**Comparison of in-plane Young's modulus and mean nearest-neighbour distance across sheets that contain lead**

Listed below are 7 sheets that contain lead with their in-plane Young's modulus and mean nearest-neighbour distance. All values were computed with PET-OMAD-S using UPET 0.3.1.

\begin{tabular}{lrr}
\hline
crystal & in-plane Young's modulus (N/m) & mean nearest-neighbour distance (Å) \\
\hline
PbCl2 & 14 & 2.897 \\
PbIF & 41 & 2.807 \\
PbBrF & 44 & 2.732 \\
PbF2 & 25 & 2.475 \\
PbBr2 & 13 & 3.028 \\
PbI2 & 10 & 3.214 \\
Pb2SeS & 37 & 2.729 \\
\hline
\end{tabular}

A larger mean nearest-neighbour distance generally goes with a lower in-plane Young's modulus. Compare PbIF and PbF2. The mean nearest-neighbour distance is larger for PbIF (2.807 Å) than for PbF2 (2.475 Å), while the in-plane Young's modulus is higher for PbIF (41 N/m) than for PbF2 (25 N/m). At the two ends of the range in mean nearest-neighbour distance stand PbI2, with 3.214 Å, and PbF2, with 2.475 Å.